The values in this table are calculated minimum direct gap and formation energy for 9 crystals of space group P4mm, obtained with PBE as implemented in GPAW 26.7.0. The mean atomic mass is taken from the formula rather than from the calculations.

| crystal | minimum direct gap (eV) | formation energy (eV/atom) | mean atomic mass (u) |
|---|---|---|---|
| KScTaBiO6 | 2.083 | -2.1652 | 57.00 |
| MgHfO3 | 2.423 | -2.8029 | 50.16 |
| Sr2HfTiO6 | 2.220 | -3.1867 | 49.76 |
| KLaTaBiO6 | 1.740 | -2.4178 | 66.39 |
| Na2TaNbO6 | 2.539 | -2.5635 | 41.58 |
| K2Ca2AsP | 1.587 | -0.8310 | 44.04 |
| CsY2AsC | 0.428 | -0.3793 | 79.53 |
| BaTiO3 | 2.357 | -3.0665 | 46.64 |
| TiGeO3 | 2.657 | -2.1692 | 33.70 |

A larger minimum direct gap is, as a rule, accompanied by a lower mean atomic mass. MgHfO3 departs from this pattern relative to K2Ca2AsP. Its minimum direct gap is larger, 2.423 eV against 1.587 eV, while its mean atomic mass is higher, 50.16 u against 44.04 u.